### Gap between filled and empty levels and change in volume per atom for a set of point defects in crystals that contain oxygen

Calculations with rVV10 in the unnamed plane-wave code gave the gap between filled and empty levels and change in volume per atom of the 13 point defects in crystals that contain oxygen in this table.

| crystal | crystal structure | defect | gap between filled and empty levels (eV) | change in volume (%) |
|---|---|---|---|---|
| SrBi2O4 | C2/m | S-doped, cell of 28 atoms | 2.275 | 7.68 |
| PdN2O6 | P2_1/c | Ge-doped, cell of 36 atoms | 0.196 | 4.32 |
| CuSiO3 | Pmma | 12.5% Sn | 0.296 | 1.80 |
| VClO | Pmmn | 12.5% Se, +1.5% biaxial strain in the (001) plane | 0.000 | 0.75 |
| WMoO6 | Pm | Ta-doped, cell of 32 atoms | 0.147 | 0.67 |
| Bi2S2O | P4/nmm | 12.5% P | 0.000 | 0.39 |
| PbSeO3 | P2_1/m | Au-doped, cell of 30 atoms | 0.264 | 0.31 |
| AgNO2 | Imm2 | C-doped, cell of 32 atoms | 0.048 | -0.15 |
| GeSnO2 | P4/nmm | F-doped, cell of 32 atoms | 0.000 | -0.93 |
| MgZn2Hg3O6 | P3m1 | Al-doped, cell of 36 atoms | 0.000 | -0.99 |
| PbO | P6_3mc | Sb-doped, cell of 32 atoms | 0.000 | -1.04 |
| MnFeH4O4 | P2/m | Ga-doped, cell of 40 atoms | 0.000 | -1.05 |
| HgO | Pnma | Al-doped, cell of 32 atoms | 0.000 | -2.64 |

As a tendency, the change in volume per atom is larger where the gap between filled and empty levels is larger. C-doped AgNO2 breaks this tendency: its gap between filled and empty levels is larger than that of VClO with 12.5% Se (0.048 eV against 0.000 eV), yet its change in volume per atom is smaller (-0.15 % against 0.75 %).